For 7 carbon-doped crystals that contain oxygen, the maximum gap near the Fermi level, change in volume per atom and distance to the site's neighbours given below were obtained from PBEsol calculations performed with the unnamed code.

\begin{tabular}{lrrrrr}
\hline
crystal & crystal structure & defect & max. gap near the Fermi level (eV) & change in volume (\%) & mean distance to neighbours (Å) \\
\hline
Bi2SeO2 & I4/mmm & C-doped, cell of 25 atoms & 0.44 & 3.3 & 3.609 \\
ScTaO4 & P2/c & C-doped, cell of 24 atoms & 1.29 & 2.0 & 2.180 \\
SrTiO3 & I4/mcm & C-doped, cell of 40 atoms & 0.72 & 1.6 & 2.059 \\
TaNbAl2N4O2 & P1 & C-doped, cell of 30 atoms & 2.14 & 1.1 & 2.022 \\
Ca2SnO4 & Pbam & C-doped, cell of 56 atoms & 0.98 & 1.0 & 2.103 \\
Ta2O5 & Cmmm & C-doped, cell of 28 atoms & 0.61 & 0.2 & 2.083 \\
SiO2 & P4\_12\_12 & C-doped, cell of 48 atoms & 5.52 & -6.7 & 1.392 \\
\hline
\end{tabular}

The maximum gap near the Fermi level ranges from 0.44 eV for C-doped Bi2SeO2 to 5.52 eV for C-doped SiO2. The data indicate an inverse tendency: where the distance to the site's neighbours is larger, the maximum gap near the Fermi level is mostly smaller. Not all crystals follow this pattern. The distance to the site's neighbours is larger for C-doped ScTaO4 (2.180 Å) than for C-doped SrTiO3 (2.059 Å), whereas the maximum gap near the Fermi level of C-doped ScTaO4 (1.29 eV) is larger than that of C-doped SrTiO3 (0.72 eV).